Data set: electron affinity and minimum direct gap of films with (11-20) faces

The table below gives calculated electron affinity and minimum direct gap for 13 films with (11-20) faces, obtained with PBEsol as implemented in CP2K. Geometry relaxation was done separately with r2SCAN, and the resulting structures were used as they stood.

| crystal | crystal structure | film | electron affinity (eV) | minimum direct gap (eV) |
|---|---|---|---|---|
| Ba2Li2CS(11-20) | P-6m2 | 8.3 Å | 2.07 | 0.2 |
| HfSiC2(11-20) | R3m | 6.6 Å | 2.99 | 0.9 |
| Ga2BSbAs2(11-20) | P3m1 | 7.8 Å | 4.21 | 1.0 |
| SrCaCu2P2(11-20) | P-3m1 | 4.0 Å | 2.67 | 1.0 |
| Ga3In2As4P(11-20) | R3m | 8.2 Å | 3.95 | 1.1 |
| Li5NCl2(11-20) | R-3m | 3.6 Å | 1.99 | 1.3 |
| Al2SbAs(11-20) | P3m1 | 8.4 Å | 3.75 | 1.4 |
| MgHfIn2O6(11-20) | P-3m1 | 5.2 Å | 3.88 | 1.7 |
| MgCdTe2(11-20) | R3m | 11.4 Å | 3.75 | 1.8 |
| ScGaN2(11-20) | P3m1 | 10.1 Å | 2.47 | 1.9 |
| Zn4SeS3(11-20) | P3m1 | 7.7 Å | 3.63 | 2.4 |
| TiO2(11-20) | P6_222 | 9.5 Å | 4.30 | 2.9 |
| LaAlO3(11-20) | R-3c | 8.0 Å | 2.52 | 3.7 |

At 3.7 eV, the minimum direct gap of LaAlO3(11-20) is the largest in the table, whereas that of Ba2Li2CS(11-20), at 0.2 eV, is the smallest. Across these entries, minimum direct gap does not follow electron affinity in any obvious way. Averaged over the 3 entries that contain oxygen, the minimum direct gap is 2.8 eV, compared with 1.3 eV for the rest.